### Data on crystals of three elements: density, volume per atom and minimum direct gap

Listed here are 11 crystals of three elements together with their density, volume per atom and minimum direct gap, which were computed with optB88-vdW using VASP.

```
crystal          structure  density (g/cm³)  volume per atom (Å³)  minimum direct gap (eV)
Al2SbP                P3m1            3.411                 25.15                      0.3
AlCuTe2              I-42d            5.121                 28.03                      1.0
Ca2TeSe              P-6m2            4.056                 29.35                      1.9
NbAlO4               P-4m2            5.098                  9.98                      2.2
SnPbO3    cubic perovskite            8.985                 13.82                      2.2
MgZn3O4             P4/mmm            5.945                  9.93                      2.4
PbZrO3    cubic perovskite            7.933                 14.50                      2.5
Ge2Bi2O7             Fd-3m            8.240                 12.37                      2.7
KTlBr2               P-3m1            4.631                 36.15                      3.2
NaLuS2                R-3m            5.038                 21.59                      3.2
K2BrCl              P4/mmm            2.807                 28.63                      4.4
```

There is a general tendency for the volume per atom to be smaller in crystals whose density is higher. This is not without exceptions. SnPbO3, whose density of 8.985 g/cm³ is higher than that of MgZn3O4 (5.945 g/cm³), has a volume per atom of 13.82 Å³, which is larger than the 9.93 Å³ of MgZn3O4. The atoms of SnPbO3 are heavier on average than those of MgZn3O4, 74.78 u compared with 35.56 u, and this is why SnPbO3 is the denser crystal although its volume per atom is larger. Density is simply mean atomic mass divided by volume per atom. NbAlO4 and NaLuS2 have nearly the same density, 5.098 g/cm³ and 5.038 g/cm³, but clearly different values of the volume per atom, 9.98 Å³ and 21.59 Å³.